### Crystals that contain aluminium compared by formation energy, maximum zone-centre phonon frequency without LO shift, elastic constant C13 and Young's modulus

For 19 crystals that contain aluminium, formation energy, maximum zone-centre phonon frequency without LO shift, elastic constant C13 and Young's modulus were calculated with PET-OMat-S, using UPET. The results are collected below.

```
crystal,structure,formation energy (eV/atom),"max. phonon at Γ, no LO shift (cm⁻¹)",C13 (GPa),Young's modulus (GPa)
ScAl2InN4,P3m1,-1.038,774,97,192.1
ScAl2InN4,R3m,-0.934,693,79,315.3
Ti4AlCdC2,P-6m2,-0.658,644,46,194.3
HfTaAlN3,P3m1,-1.252,642,201,319.4
AlW2N,P6_3/mmc,-0.087,577,116,288.4
MgZr4AlC2,P-6m2,-0.604,559,39,141.0
Al2In3Sb4N,R3m,0.091,474,27,37.3
Al8SbAs2P5,R3m,-0.497,454,37,102.0
Al4CoNiPt2,P4/mmm,-0.774,427,161,166.4
ZnAlAsS,R3m,-0.651,394,33,90.9
TaAl10Co,R-3,-0.134,392,73,137.8
Al5Rh4Ru,P4/m,-1.033,372,115,284.7
Al6Ni2CuPt,P3m1,-0.610,370,66,187.1
Al2FeNi5,I4/mmm,-0.368,364,148,195.5
Al3Co4,I4/mmm,-0.253,359,121,186.4
Al5In2Sb2As5,R3m,-0.297,357,31,76.3
AlGa4Sb2As3,R3m,-0.232,351,25,79.6
Al6InSb7,R3m,-0.133,315,24,64.9
TaAl2Ni,I4/mmm,-0.097,314,131,77.3
```

- Most crystals with a higher Young's modulus also have a higher elastic constant C13, with some exceptions.
- Ti4AlCdC2 and TaAl2Ni go against this. Ti4AlCdC2 has the higher Young's modulus (194.3 GPa against 77.3 GPa), yet its elastic constant C13, 46 GPa, is lower than that of TaAl2Ni, 131 GPa.
- The mean elastic constant C13 is 29 GPa among the 5 crystals that contain antimony and 102 GPa among the others.
- ScAl2InN4 (R3m) and HfTaAlN3 have nearly the same Young's modulus (315.3 GPa and 319.4 GPa) but clearly different elastic constants C13 (79 GPa and 201 GPa).

Not every crystal here is known to exist outside calculations, and this kind of calculation does not show which ones can be made.